On the mean nearest-neighbour distance, Fermi velocity and lattice parameter c of crystals of the NiAs type

Here I collect 15 crystals of the NiAs type together with their mean nearest-neighbour distance, Fermi velocity and lattice parameter c. All values come from my own r2SCAN calculations in GPAW.

```
crystal,mean nearest-neighbour distance (Å),mean Fermi velocity (×10⁵ m/s),c (Å)
CuSn,2.6044,11.74,5.0149
GaPb,2.8701,10.47,5.3609
AsTe,2.9646,9.17,7.4682
SbS,2.8897,8.84,7.9904
PdSn,2.7396,8.14,5.5945
WP,2.4599,7.10,6.4296
PtTe,2.8182,6.68,5.6322
NiSb,2.5833,6.55,5.1276
InP,2.7620,6.37,6.5473
TaS,2.5175,6.19,6.7075
ZnTe,2.8664,5.08,6.6477
RuAs,2.5161,4.78,5.5695
VS,2.3872,3.42,6.0800
CoSe,2.4385,2.92,5.3388
VN,2.0656,2.62,5.2762
```

Broadly, I see Fermi velocity and mean nearest-neighbour distance rising and falling together here, in the sense that a higher Fermi velocity tends to come with a larger mean nearest-neighbour distance. I would point to WP and ZnTe as a case that goes against this. Although WP has the higher Fermi velocity (7.10 ×10⁵ m/s, compared with 5.08 ×10⁵ m/s), its mean nearest-neighbour distance (2.4599 Å) is smaller than that of ZnTe (2.8664 Å). The mean nearest-neighbour distance ranges from 2.0656 Å for VN up to 2.9646 Å for AsTe.